The table lists the mean nearest-neighbour distance and density of states near the Fermi level of 8 crystals of two elements, calculated with r2SCAN in the unnamed plane-wave code.

| crystal | structure | mean nearest-neighbour distance (Å) | DOS within 0.2 eV of the Fermi level (states/eV per atom) |
|---|---|---|---|
| TaAu7 | Im-3m | 2.8375 | 1.343 |
| ZrCu | Cmcm | 2.6376 | 0.895 |
| Al2W | P6_222 | 2.6453 | 0.697 |
| TiB | I4_1/amd | 2.1006 | 0.475 |
| InAu | P-3m1 | 2.7795 | 0.371 |
| InCu | P-3m1 | 2.5593 | 0.338 |
| Al2Pt | CdI2 type | 2.6050 | 0.322 |
| CuAu3 | Cu3Au type | 2.8346 | 0.319 |

TaAu7 has the largest mean nearest-neighbour distance (2.8375 Å) and TiB the smallest mean nearest-neighbour distance (2.1006 Å). No clear trend connects mean nearest-neighbour distance with density of states near the Fermi level in this set. TaAu7 and CuAu3 nearly match in mean nearest-neighbour distance (2.8375 Å, 2.8346 Å) but not in density of states near the Fermi level (1.343 states/eV per atom, 0.319 states/eV per atom).